The volume per atom, band gap, formation energy and effective electron mass of crystals that contain hafnium

Calculations with PBE in VASP 6.6.1 give the volume per atom, band gap, formation energy and effective electron mass of 8 crystals that contain hafnium, collected in the table.

| crystal | structure | volume per atom (Å³) | band gap (eV) | formation energy (eV/atom) | electron mass (mₑ) |
|---|---|---|---|---|---|
| HfCu4S4 | I-42m | 18.65 | 1.483 | -0.5964 | 0.34 |
| HfSi2PbO8 | Pmmm | 11.03 | 0.337 | -2.0727 | 0.24 |
| HfSi2PbO8 | I-4m2 | 11.54 | 1.121 | -2.4405 | 0.34 |
| ZrHfGe2O8 | C2/m | 11.37 | 1.399 | -2.4780 | 0.34 |
| MgHfZnSiO6 | R3 | 10.29 | 3.906 | -2.6175 | 0.41 |
| BaHf2SnO6 | Pmm2 | 14.65 | 3.227 | -2.9645 | 0.97 |
| Hf3TiO8 | Cmmm | 10.54 | 1.652 | -3.2834 | 1.44 |
| Sr3Zr2HfO9 | P4/mmm | 14.43 | 3.378 | -3.3076 | 0.52 |

A larger effective electron mass mostly goes with a larger band gap. Hf3TiO8 departs from this trend: its effective electron mass of 1.44 mₑ exceeds the 0.41 mₑ of MgHfZnSiO6, yet its band gap of 1.652 eV is smaller than the 3.906 eV of MgHfZnSiO6.

Measured band gaps are typically larger than those obtained with PBE.